## Computed density and elastic constant C13 across crystals that contain phosphorus

This table collects 17 crystals that contain phosphorus. Their density and elastic constant C13 were calculated with the unnamed plane-wave code at the rVV10 level. Keep in mind that the mean atomic mass comes from the chemical formula, not from the calculations.

| crystal | structure | mean atomic mass (u) | density (g/cm³) | C13 (GPa) |
|---|---|---|---|---|
| AlBP2 | P-4m2 | 25 | 2.6 | 66 |
| GaAlP2 | P-4m2 | 40 | 3.1 | 56 |
| AlInP2 | P-4m2 | 51 | 3.6 | 53 |
| TiInP2 | P4/mmm | 56 | 4.9 | 44 |
| CdPbPF | P4/nmm | 92 | 7.4 | 40 |
| YInP2 | P4/mmm | 66 | 4.8 | 40 |
| CaCdPF | P4/nmm | 51 | 4.5 | 39 |
| SrCdPF | P4/nmm | 63 | 5.0 | 36 |
| Bi5PTe3Se3 | P3m1 | 141 | 7.4 | 27 |
| PTeI | P3m1 | 95 | 5.2 | 16 |
| GaAsP2Te6 | R3 | 97 | 5.2 | 15 |
| CdPSe3 | R-3 | 76 | 5.0 | 13 |
| GaAsP2Se6 | R3 | 68 | 4.3 | 10 |
| InBPN | P-6m2 | 43 | 3.9 | 5 |
| GaBP2 | P-6m2 | 36 | 2.8 | 2 |
| BP | R3m | 21 | 2.1 | -1 |
| B6PN5 | R32 | 14 | 2.2 | -1 |

Grouping the rows helps here: the crystals that contain aluminium, 3 in all, have a mean elastic constant C13 of 58 GPa, and the others have a mean of 20 GPa. For these crystals, density and elastic constant C13 vary largely independently of each other.